## Calculated elastic constant C44, density of states near the Fermi level and Poisson's ratio of crystals that contain niobium

Data: elastic constant C44, density of states near the Fermi level and Poisson's ratio of 6 crystals that contain niobium, each value calculated in SIESTA with revPBE.

```
crystal   structure  C44 (GPa)  DOS within 0.2 eV of the Fermi level (states/eV per atom)  Poisson's ratio
TiNbC2       P4/mmm      183.8                                                        0.3            0.200
NbC       rock salt      164.1                                                        0.4            0.227
NbIr3    Cu3Au type      242.7                                                        0.4            0.238
NbSF2        P4/mmm       27.4                                                        0.5            0.308
NbRh3    Cu3Au type      175.5                                                        0.6            0.258
TaNb      CsCl type       46.9                                                        1.5            0.377
```

- The density of states near the Fermi level ranges from 0.3 states/eV per atom for TiNbC2 to 1.5 states/eV per atom for TaNb.
- Crystals with a higher density of states near the Fermi level mostly have a higher Poisson's ratio as well.
- Compare NbRh3 with NbSF2: the density of states near the Fermi level is 0.6 states/eV per atom and 0.5 states/eV per atom, so NbRh3 has the higher density of states near the Fermi level. The Poisson's ratio of NbRh3 (0.258) is nevertheless lower than that of NbSF2 (0.308).